In the table that follows, 8 films that contain silicon are listed together with their density of states near the Fermi level and work function, as calculated with PBE in VASP. The structures used here had previously been relaxed with PBEsol.

| crystal | crystal structure | film | DOS within 0.2 eV of the Fermi level (states/eV per atom) | work function (eV) |
|---|---|---|---|---|
| ZrTiSi4(010) | Amm2 | 5.4 Å | 0.82 | 4.4 |
| TiSi(010) | Cmmm | 10.3 Å | 0.71 | 3.7 |
| WMoSi4(110) | – | 9 Å, Mo at the surface | 0.47 | 4.2 |
| Ni2SiGe(100) | Pmn2_1 | 10.1 Å | 0.38 | 4.7 |
| NiPtSiGe(100) | Pmn2_1 | 3.6 Å | 0.58 | 4.8 |
| TaSiC2(11-20) | P6_3mc | 8.0 Å | 0.32 | 4.0 |
| Ti5Al3Si2(110) | – | 10 Å, Si at the surface | 0.82 | 3.7 |
| NiRuSi2(110) | P4/mmm | 6.2 Å | 0.51 | 4.7 |

For these crystals, knowledge of the work function gives no clear indication of the density of states near the Fermi level. When the 3 crystals that contain nickel are taken separately, their work functions average 4.7 eV. The other crystals average 4.0 eV.